For each of 9 crystals of three elements, the minimum optical phonon frequency, elastic constant C33 and basal-plane product of resistivity and mean free path were calculated with r2SCAN using the unnamed code and are given in the table below.

| crystal | structure | min. optical phonon at Γ (cm⁻¹) | C33 (GPa) | basal-plane product of resistivity and mean free path (×10⁻¹⁶ Ω m²) |
|---|---|---|---|---|
| TiAl2Cu | P-6m2 | 128.16 | 260.35 | 11.3 |
| Nb2AsP | P-6m2 | 206.04 | 381.26 | 66.1 |
| Al3CuIr | P3m1 | 144.51 | 329.66 | 13.9 |
| NbAlC2 | P-6m2 | 234.11 | 480.34 | 39.4 |
| TiCuAg | P3m1 | 71.84 | 191.81 | 7.9 |
| InCuAg2 | I-4m2 | 94.16 | 113.05 | 8.7 |
| Ta2NbC3 | P-3m1 | 101.56 | 577.81 | 7.4 |
| TiRuGe | P4/nmm | 141.22 | 265.56 | 20.2 |
| Ta2CuRu | I4/mmm | 112.05 | 338.57 | 8.4 |

NbAlC2 has the highest minimum optical phonon frequency in the table, 234.11 cm⁻¹, and TiCuAg the lowest, 71.84 cm⁻¹. Crystals with a larger basal-plane product of resistivity and mean free path mostly have a higher minimum optical phonon frequency as well. One exception is Nb2AsP against NbAlC2: Nb2AsP has the larger basal-plane product of resistivity and mean free path (66.1 ×10⁻¹⁶ Ω m² against 39.4 ×10⁻¹⁶ Ω m²), yet its minimum optical phonon frequency is lower (206.04 cm⁻¹ against 234.11 cm⁻¹).